Listed below are 9 crystals of three elements with their formation energy and volume per atom, as computed with PBEsol in VASP.

| crystal | formation energy (eV/atom) | volume per atom (Å³) |
|---|---|---|
| Si2Ge3C (Imm2) | 0.3285 | 17.61 |
| Ge6BiAs (R3m) | 0.2363 | 20.78 |
| In5BiSb4 (Cm) | -0.0412 | 35.35 |
| TaMoC2 (Pmm2) | -0.2230 | 10.74 |
| Al2Co3Rh3 (P-6m2) | -0.2809 | 12.43 |
| Al2Ni2Cu (I4/mmm) | -0.4027 | 11.91 |
| Nb3C2N (P6_322) | -0.8266 | 10.77 |
| Ba2AuAs (Heusler) | -0.9536 | 30.08 |
| Sr4PtO6 (R-3c) | -2.3706 | 14.63 |

No clear relation between the formation energy and the volume per atom is apparent in the table.